Table of substitution energy and distance to the site's neighbours for nitrogen-doped crystals

This table holds substitution energy and distance to the site's neighbours for 15 nitrogen-doped crystals, each obtained from PBEsol calculations run in VASP.

<table>
<tr><th>crystal</th><th>crystal structure</th><th>defect</th><th>substitution energy (eV)</th><th>mean distance to neighbours (Å)</th></tr>
<tr><td>SrLaAlO4</td><td>I4mm</td><td>N-doped, cell of 35 atoms</td><td>5.6</td><td>2.011</td></tr>
<tr><td>BaSrTi2O6</td><td>Amm2</td><td>N-doped, cell of 30 atoms</td><td>5.1</td><td>1.987</td></tr>
<tr><td>Ba3ZrTi2O9</td><td>Cmm2</td><td>N-doped, cell of 30 atoms</td><td>5.1</td><td>2.030</td></tr>
<tr><td>Mg3Zn5O8</td><td>Pm</td><td>N-doped, cell of 32 atoms</td><td>4.5</td><td>1.944</td></tr>
<tr><td>C</td><td>P6_3/mmc</td><td>N-doped, cell of 48 atoms</td><td>4.2</td><td>1.562</td></tr>
<tr><td>NbSi2BiO8</td><td>I-4m2</td><td>N-doped, cell of 36 atoms</td><td>4.2</td><td>1.732</td></tr>
<tr><td>Sr3AlO</td><td>Pm-3m</td><td>N-doped, cell of 40 atoms</td><td>4.0</td><td>2.532</td></tr>
<tr><td>BaSrNb2O6</td><td>Fm-3m</td><td>N-doped, cell of 30 atoms</td><td>2.5</td><td>1.958</td></tr>
<tr><td>NiO</td><td>R-3m</td><td>N-doped, cell of 28 atoms</td><td>2.4</td><td>1.952</td></tr>
<tr><td>GaAlP2</td><td>P-4m2</td><td>N-doped, cell of 32 atoms</td><td>0.0</td><td>2.009</td></tr>
<tr><td>SiC</td><td>R3m</td><td>N-doped, cell of 40 atoms</td><td>-0.4</td><td>1.915</td></tr>
<tr><td>LiC</td><td>Immm</td><td>N-doped, cell of 32 atoms</td><td>-0.8</td><td>1.216</td></tr>
<tr><td>Si4GeC3</td><td>P-43m</td><td>N-doped, cell of 32 atoms</td><td>-1.3</td><td>1.978</td></tr>
<tr><td>NbSiC2</td><td>P3m1</td><td>N-doped, cell of 36 atoms</td><td>-1.6</td><td>1.959</td></tr>
<tr><td>TiC</td><td>rock salt</td><td>N-doped, cell of 32 atoms</td><td>-2.4</td><td>2.141</td></tr>
</table>

The distance to the site's neighbours ranges from 1.216 Å for N-doped LiC to 2.532 Å for N-doped Sr3AlO. Knowing the distance to the site's neighbours of an entry says little about its substitution energy in this table.